The change in volume per atom, substitution energy, distance to the site's neighbours and density of states near the Fermi level listed here for 7 point defects in crystals that contain niobium are calculated values (r2SCAN+D3(BJ)-ATM, the unnamed code).

| crystal | crystal structure | defect | change in volume (%) | substitution energy (eV) | mean distance to neighbours (Å) | DOS within 0.4 eV of the Fermi level (states/eV per atom) |
|---|---|---|---|---|---|---|
| NbO | Pm-3m | S-doped, cell of 24 atoms | 4.1 | 4.1 | 2.309 | 0.38 |
| NbS2 | CdI2 type | As-doped, cell of 27 atoms | 0.1 | 1.7 | 2.584 | 0.52 |
| Nb3S4 | P6_3/m | P-doped, cell of 28 atoms | 0.1 | 0.7 | 2.535 | 0.38 |
| Nb2CN | P-6m2 | Cl-doped, cell of 48 atoms | 1.4 | 0.2 | 2.373 | 0.43 |
| NbSiC2 | P3m1 | Sc-doped, cell of 32 atoms | 0.6 | −0.1 | 2.137 | 0.30 |
| NbB2 | P6/mmm | Ti-doped, cell of 24 atoms | −0.9 | −1.2 | 2.408 | 0.30 |
| NbWSi2C4 | P3m1 | N-doped, cell of 32 atoms | −0.6 | −1.6 | 2.050 | 0.30 |

No crystal in the table exceeds S-doped NbO in substitution energy (4.1 eV), and none falls below N-doped NbWSi2C4 (−1.6 eV). Crystals with a higher substitution energy tend to have a higher density of states near the Fermi level. Not every pair fits. Although the substitution energy of S-doped NbO is higher than that of Cl-doped Nb2CN (4.1 eV, 0.2 eV), its density of states near the Fermi level, 0.38 states/eV per atom, is lower than the 0.43 states/eV per atom of Cl-doped Nb2CN. Averaged over the 3 crystals that contain carbon, the substitution energy is −0.5 eV, against 1.3 eV for the rest.

Only neutral defects are considered, and the atoms removed or added are exchanged with the pure elements.